Computed values for crystals that contain oxygen: degree of spin polarisation near the Fermi level, band gap and maximum atomic spin moment

For 10 crystals that contain oxygen, the degree of spin polarisation near the Fermi level, band gap and maximum atomic spin moment were calculated with revTPSS, using VASP, and are collected in the table below. The structures used here come from an earlier relaxation with r2SCAN. Of the listed quantities, the mean atomic mass is the one that does not depend on the calculations, since the formula determines it.

```
crystal             degree of spin polarisation (%)  band gap (eV)  mean atomic mass (u)  max. spin moment of an atom (μB)
FeRuBi2O6 (R3)                                   46            0.0                 67.09                              3.78
AlRuBi2O6 (R-3)                                  95            0.0                 64.20                              0.72
La2NiO4 (I4/mmm)                                 61            0.0                 57.22                              1.36
FeRuSb2O6 (R3)                                   49            0.0                 49.64                              3.77
ZnCuSn2O6 (R3)                                  100            0.0                 46.23                              0.64
BaSrCo2O6 (P4/mmm)                               74            0.0                 43.88                              2.00
NbCrO4 (I-4m2)                                   72            0.0                 34.82                              2.78
NbVO4 (Cmmm)                                     93            0.0                 34.64                              1.72
VO2 (P4_2/mnm)                                  100            0.0                 27.65                              1.04
VO2 (I4_1/amd)                                  100            0.0                 27.65                              1.09
```

Of the crystals in the table, FeRuBi2O6 has the largest maximum atomic spin moment (3.78 μB) and ZnCuSn2O6 has the smallest maximum atomic spin moment (0.64 μB). Crystals with a larger maximum atomic spin moment tend to have a lower degree of spin polarisation near the Fermi level, though not without exception. Compare BaSrCo2O6 with La2NiO4: the maximum atomic spin moment is larger for BaSrCo2O6 (2.00 μB) than for La2NiO4 (1.36 μB), while the degree of spin polarisation near the Fermi level of BaSrCo2O6 (74 %) is higher than that of La2NiO4 (61 %). This is an exception to the tendency. If we take only the 3 crystals that contain ruthenium, the mean maximum atomic spin moment is 2.76 μB. The crystals outside this group give a mean of 1.52 μB.